I ran PBEsol calculations in GPAW for 10 crystals of space group P4_2/mmc, and the table below gives the density of states near the Fermi level, Fermi velocity and mean nearest-neighbour distance that came out of them. The mean atomic mass is listed only for reference, since it follows from the formula rather than from the calculations.

| crystal | mean atomic mass (u) | DOS within 0.2 eV of the Fermi level (states/eV per atom) | mean Fermi velocity (×10⁵ m/s) | mean nearest-neighbour distance (Å) |
|---|---|---|---|---|
| TiH | 24.44 | 0.6 | 2.5 | 1.8491 |
| GeH | 36.82 | 0.3 | 11.4 | 2.0576 |
| ZrH | 46.12 | 0.5 | 3.7 | 2.0219 |
| CuS | 47.80 | 0.4 | 6.4 | 2.2720 |
| MoH | 48.48 | 0.5 | 5.0 | 1.8179 |
| SnH | 59.86 | 0.3 | 12.4 | 2.1189 |
| AgO | 61.93 | 0.4 | 3.6 | 2.1185 |
| CuSe | 71.26 | 0.3 | 7.6 | 2.3928 |
| SnS | 75.38 | 0.5 | 5.1 | 2.6619 |
| PbS | 119.63 | 0.6 | 3.8 | 2.7858 |

The mean nearest-neighbour distance follows the mean atomic mass fairly well, in the sense that crystals whose mean atomic mass is higher mostly have a larger mean nearest-neighbour distance too. An example that does not follow the pattern is MoH, whose mean atomic mass of 48.48 u exceeds the 36.82 u of GeH, while the mean nearest-neighbour distance of MoH (1.8179 Å) is smaller than that of GeH (2.0576 Å). AgO and CuS go against it too, since AgO has the higher mean atomic mass (61.93 u against 47.80 u) and yet its mean nearest-neighbour distance is smaller than that of CuS (2.1185 Å against 2.2720 Å).